**Minimum direct gap, density and effective hole mass of crystals of space group R-3m**

Below are rev-vdW-DF2 values of minimum direct gap, density and effective hole mass for 9 crystals of space group R-3m, obtained with VASP 6.6.1.

```
crystal    minimum direct gap (eV)  density (g/cm³)  hole mass (mₑ)
Pb3P2O8                        3.5            7.637            1.75
La2Te2S                        1.0            5.401            1.56
GePbI2Cl2                      1.3            5.046            1.53
MgPbI4                         1.8            5.469            0.94
ZnI2                           1.7            5.499            0.67
GeSnI2F2                       2.0            5.328            0.50
P2Te2S                         0.6            4.994            0.23
Tl2O                           0.5           10.076            0.18
SnBi2Te4                       0.4            7.285            0.09
```

Extremes of effective hole mass: Pb3P2O8 at 1.75 mₑ and SnBi2Te4 at 0.09 mₑ. Minimum direct gap and effective hole mass tend to increase together across the table. Counter to this, the effective hole mass of GeSnI2F2 (0.50 mₑ) is smaller than that of La2Te2S (1.56 mₑ), although GeSnI2F2 has the larger minimum direct gap (2.0 eV against 1.0 eV). Averaged over the 3 crystals that contain lead, the effective hole mass is 1.41 mₑ. The remaining crystals average 0.54 mₑ.